The table reports distance to the site's neighbours, density of states near the Fermi level and change in volume per atom for 13 point defects in crystals that contain platinum. These values were not measured but calculated, with r2SCAN+D3(BJ) in the unnamed code.

```
crystal,crystal structure,defect,mean distance to neighbours (Å),DOS within 0.4 eV of the Fermi level (states/eV per atom),change in volume (%)
PtTeS,P-3m1,"Cl-doped, cell of 24 atoms",2.637,0.307,2.2
TaPt3Se4S4,P3m1,"Te-doped, cell of 36 atoms",2.832,0.212,1.5
Pt5Te2Se8,P3m1,"I-doped, cell of 60 atoms",2.731,0.325,1.4
TiPt3Se7S,Pm,"Te-doped, cell of 24 atoms",2.613,0.148,1.0
PtSe2,CdI2 type,11.1% Mg,2.621,0.257,0.6
Pt2TeSe2S,P3m1,25% Cl,2.563,0.257,0.4
PtTe2,CdI2 type,"Bi-doped, cell of 27 atoms",2.784,0.318,0.3
Al4CuPt,R-3m,"Ge-doped, cell of 24 atoms",2.506,0.317,0.0
Zr3PtTe4S4,Pm,"As-doped, cell of 24 atoms",2.635,0.245,-0.4
TiNb2PtS8,P3m1,"W-doped, cell of 48 atoms",2.441,0.347,-0.4
Pt3SnSe6S2,P3m1,"As-doped, cell of 48 atoms",2.494,0.149,-1.1
PtTeSe,P3m1,11.1% P,2.451,0.261,-1.4
TiPt2SnSe8,P3m1,"Al-doped, cell of 48 atoms",2.569,0.252,-2.6
```

A broad positive relation between distance to the site's neighbours and change in volume per atom is seen: the crystals with a larger distance to the site's neighbours mostly show a larger change in volume per atom. An exception to this tendency is provided by As-doped Zr3PtTe4S4 and Pt2TeSe2S with 25% Cl: As-doped Zr3PtTe4S4 has the larger distance to the site's neighbours of the two (2.635 Å against 2.563 Å), yet its change in volume per atom (−0.4 %) is smaller than that of Pt2TeSe2S with 25% Cl (0.4 %). For Pt2TeSe2S with 25% Cl and Al-doped TiPt2SnSe8, the distance to the site's neighbours is almost identical (2.563 Å against 2.569 Å), whereas the change in volume per atom differs clearly (0.4 % against −2.6 %).